**A table of net spin moment per atom, degree of spin polarisation near the Fermi level and density of states near the Fermi level for crystals that contain cobalt**

For this table we took 10 crystals that contain cobalt and ran PBEsol calculations in GPAW to get their net spin moment per atom, degree of spin polarisation near the Fermi level and density of states near the Fermi level. We did not relax the structures in these runs. That had been done beforehand with LDA. The mean atomic mass in the table was not a calculated result. It followed directly from the formula.

```
crystal    structure  mean atomic mass (u)  net moment per atom (μB)  degree of spin polarisation (%)  DOS within 0.2 eV of the Fermi level (states/eV per atom)
NbAlCo6       P4/mmm                 59.19                      0.22                               28                                                      1.214
AlCo6Mo       P4/mmm                 59.57                      0.07                               18                                                      1.146
Fe4Co3Pd       Im-3m                 63.32                      2.04                               72                                                      1.042
LaCo3B         Pm-3m                 65.30                      0.09                               34                                                      0.782
GaInCo4        P-6m2                 70.05                      0.64                               65                                                      1.681
AlCo6W        P4/mmm                 70.55                      0.10                               23                                                      1.141
Co2Pd      CdI2 type                 74.76                      1.24                               58                                                      0.812
TiFeCoRe        P4mm                 87.21                      0.57                               28                                                      1.245
InTlCo4        P-6m2                 92.49                      0.72                               68                                                      1.792
Co3Au3Sn2        R3m                125.64                      0.49                               49                                                      0.829
```

Knowing the net spin moment per atom of a crystal in this set told us little about its density of states near the Fermi level.